## Crystals of space group I4/m and their maximum zone-centre phonon frequency without LO shift, formation energy, minimum optical phonon frequency and density

I calculated the maximum zone-centre phonon frequency without LO shift, formation energy, minimum optical phonon frequency and density of 10 crystals of space group I4/m with SevenNet-0, running SevenNet, and set out the values in the table below.

| crystal | max. phonon at Γ, no LO shift (cm⁻¹) | formation energy (eV/atom) | min. optical phonon at Γ (cm⁻¹) | density (g/cm³) |
|---|---|---|---|---|
| Sr2ZrTaO6 | 665 | -3.0700 | -39 | 6.48 |
| Nb5CN4 | 674 | -0.9016 | -74 | 7.93 |
| RuGePb2O6 | 683 | -1.1516 | -71 | 9.27 |
| RuSnPb2O6 | 688 | -1.1738 | -109 | 9.07 |
| ZrRuPb2O6 | 690 | -1.7039 | -87 | 8.61 |
| TiRuPb2O6 | 698 | -1.6501 | -64 | 8.73 |
| Sr2HfRuO6 | 757 | -2.5999 | -58 | 6.91 |
| ZrHfPb2O6 | 767 | -2.5279 | -89 | 9.00 |
| Ca2TiSnO6 | 782 | -2.6941 | -142 | 4.65 |
| Lu2ScAlO6 | 807 | -3.3143 | -238 | 7.76 |

Looking down the table, I see that the crystals with a higher formation energy mostly show a higher density too. I note an exception in Nb5CN4 and ZrHfPb2O6. Although Nb5CN4 has a higher formation energy (-0.9016 eV/atom) than ZrHfPb2O6 (-2.5279 eV/atom), its density of 7.93 g/cm³ is lower than the 9.00 g/cm³ found for ZrHfPb2O6. Of the crystals in the table, RuGePb2O6 has the highest density, 9.27 g/cm³, and Ca2TiSnO6 the lowest, 4.65 g/cm³. Readers of the table should take each negative phonon frequency as an imaginary frequency. A structure with one of these is not stable in the form shown.